For this table we took 16 crystals of space group R3m and ran r2SCAN calculations in VASP to get their formation energy, density and mean nearest-neighbour distance. We did not compute the mean atomic mass. We just read it off the chemical formula.

| crystal | formation energy (eV/atom) | density (g/cm³) | mean nearest-neighbour distance (Å) | mean atomic mass (u) |
|---|---|---|---|---|
| Al4As3P | -0.6553 | 3.39 | 2.422 | 45.5 |
| CuSbSe2 | -0.0192 | 5.53 | 2.494 | 85.8 |
| MnAlSbS | -0.6164 | 3.79 | 2.444 | 58.9 |
| HfGe2Sn | 0.2063 | 6.43 | 2.643 | 110.6 |
| Al5Sb2As2P | -0.4438 | 3.73 | 2.488 | 55.9 |
| ZnHg2PbSe4 | -0.3995 | 6.87 | 2.636 | 123.7 |
| TiWMoC2 | -0.2833 | 10.00 | 2.119 | 70.3 |
| YTaCu8Ag2 | -0.0600 | 9.81 | 2.559 | 82.8 |
| Si5Sn3Pb6 | 0.3232 | 6.49 | 2.659 | 124.3 |
| Al2Ga5Sb4As3 | -0.3197 | 5.02 | 2.537 | 79.6 |
| GaInSe2 | -0.4572 | 5.70 | 2.803 | 85.6 |
| IrHS2 | -0.3676 | 6.38 | 1.838 | 64.3 |
| MgZnSeS | -1.2401 | 3.67 | 2.428 | 50.2 |
| ZrTiGe | -0.2851 | 5.78 | 2.562 | 70.6 |
| Hf2WSiO8 | -2.7902 | 3.79 | 1.777 | 58.1 |
| AlGa3TlN5 | -0.4704 | 6.89 | 1.951 | 51.1 |

We saw mean nearest-neighbour distance follow mean atomic mass in the main, so that a higher mean atomic mass usually went with a larger mean nearest-neighbour distance. TiWMoC2 and Al5Sb2As2P were among the cases that broke the trend. With 70.3 u, TiWMoC2 had a mean atomic mass that was higher than the 55.9 u of Al5Sb2As2P, and still its mean nearest-neighbour distance of 2.119 Å was smaller than the 2.488 Å of Al5Sb2As2P.

GaInSe2 stood out with the largest mean nearest-neighbour distance of the set, 2.803 Å, and Hf2WSiO8 with the smallest mean nearest-neighbour distance, 1.777 Å. MnAlSbS and Hf2WSiO8 had nearly the same mean atomic mass, 58.9 u and 58.1 u, but clearly different mean nearest-neighbour distances, 2.444 Å and 1.777 Å.